# Computed densities of states near the Fermi level, crystals that contain oxygen

The densities of states near the Fermi level shown here were calculated for 10 crystals that contain oxygen with CP2K 2026.2 at the PBE level. Structure relaxation had been done beforehand with PBEsol. Mean atomic masses are taken from the formulas, not from the calculations.

```
crystal	DOS within 0.2 eV of the Fermi level (states/eV per atom)	mean atomic mass (u)
HfNbPb2O6 (Pmm2)	0.35	78.2
IrO2 (rutile)	0.48	74.7
LaFePO (P4/nmm)	0.43	60.4
HfTi2N2O (I4mm)	0.46	53.0
LaFeO3 (R-3c)	0.47	48.6
AlFe2BiO6 (C2/m)	0.30	44.4
Mg2CdSnO4 (P4/mmm)	0.10	43.0
VCdO3 (P4mm)	0.42	42.3
Sr2VGaO6 (P4/mmm)	0.10	39.2
CaCuO2 (P4/mmm)	0.17	33.9
```

Mean atomic mass and density of states near the Fermi level mostly change together, with higher mean atomic masses going along with higher densities of states near the Fermi level. Compare HfNbPb2O6 and LaFeO3. With 78.2 u, the mean atomic mass of HfNbPb2O6 is higher than the 48.6 u of LaFeO3, yet its density of states near the Fermi level, 0.35 states/eV per atom, is lower than 0.47 states/eV per atom. A further case is AlFe2BiO6 against VCdO3. Although AlFe2BiO6 has the higher mean atomic mass (44.4 u versus 42.3 u), its density of states near the Fermi level is lower, at 0.30 states/eV per atom compared with 0.42 states/eV per atom for VCdO3. Calculations of this kind do not show whether all of these crystals can be made. Some exist only on paper.